**Crystals of space group I4mm, calculated density, mean nearest-neighbour distance and net spin moment per atom**

For 9 crystals of space group I4mm, the density, mean nearest-neighbour distance and net spin moment per atom below were calculated with PBEsol using VASP.

```
crystal        density (g/cm³)  mean nearest-neighbour distance (Å)  net moment per atom (μB)
CoCuAu4Sn2               14.09                                 2.72                       0.2
LuVAg                     9.69                                 2.83                       0.0
Al6Co2Pt2RhRu             9.37                                 2.53                       0.1
MnFeCo                    8.61                                 2.41                       2.0
EuCoGe3                   8.10                                 2.43                       1.3
AlFe3Co2Ni2               8.03                                 2.42                       1.5
AlCoNi                    7.18                                 2.43                       0.2
SrNdCrO4                  6.54                                 2.06                       0.9
CsKMnF4                   3.99                                 2.30                       0.7
```

The net spin moment per atom mostly falls as the mean nearest-neighbour distance rises, being smaller in crystals whose mean nearest-neighbour distance is larger. Against this, MnFeCo has a larger mean nearest-neighbour distance than SrNdCrO4 (2.41 Å against 2.06 Å) but a larger net spin moment per atom (2.0 μB against 0.9 μB).